Table of band gaps for crystals of space group I4/mcm

The table lists band gaps for 11 crystals of space group I4/mcm, calculated with HSE06@PBE in GPAW. All crystal structures had been relaxed with PBEsol before these calculations. Unlike the other columns, the mean atomic mass is fixed by the formula alone.

| crystal | band gap (eV) | mean atomic mass (u) |
|---|---|---|
| LiHF2 | 10.290 | 11 |
| CaBe2N2 | 3.854 | 17 |
| SrBe2N2 | 3.296 | 27 |
| KBrF4 | 5.011 | 32 |
| BaBe2N2 | 2.465 | 37 |
| LuAlO3 | 5.876 | 50 |
| PbZrO3 | 3.092 | 69 |
| SrSe2 | 1.369 | 82 |
| NaGaTe2 | 0.660 | 87 |
| GaTlSe2 | 0.767 | 108 |
| LuTlTe2 | 1.324 | 159 |

Crystals with a higher mean atomic mass tend to have a smaller band gap. An exception: LuAlO3 has a higher mean atomic mass than SrBe2N2 (50 u against 27 u), yet its band gap is larger (5.876 eV against 3.296 eV). The band gap decreases at each step down the group: CaBe2N2 3.854 eV, SrBe2N2 3.296 eV, BaBe2N2 2.465 eV.